### Data brief: densities of crystals of space group P-3m1

The table lists the densities of 13 crystals of space group P-3m1, calculated with PBE in VASP. Mean atomic masses were taken from the chemical formulas, not from the calculations.

| crystal | density (g/cm³) | mean atomic mass (u) |
|---|---|---|
| Mg5CdSe6 | 4.6 | 59 |
| ScAl5 | 2.8 | 30 |
| ZrOF2 | 4.7 | 36 |
| HfTi2Si2 | 6.0 | 66 |
| Ca4Ge2N | 3.0 | 46 |
| MgNi3Te4 | 7.2 | 89 |
| Sn3S2 | 5.6 | 84 |
| Na2Pd2O3 | 4.3 | 44 |
| Mn2Cl3 | 3.2 | 43 |
| Au3SbS3 | 9.7 | 116 |
| Hf3SnTe8 | 6.6 | 140 |
| Bi2Te5 | 7.0 | 151 |
| Y2AlN3 | 5.7 | 41 |

A higher mean atomic mass tended to go with a higher density. Ca4Ge2N (mean atomic mass 46 u, density 3.0 g/cm³) and ZrOF2 (mean atomic mass 36 u, density 4.7 g/cm³) did not fit: the crystal with the higher mean atomic mass had the lower density. Density is mean atomic mass divided by volume per atom. For Ca4Ge2N the heavier atoms were outweighed by a larger volume per atom, 24.9 Å³ compared with 12.7 Å³ for ZrOF2, so Ca4Ge2N was the less dense of the two. Au3SbS3 had the highest density, at 9.7 g/cm³, and ScAl5 the lowest, at 2.8 g/cm³.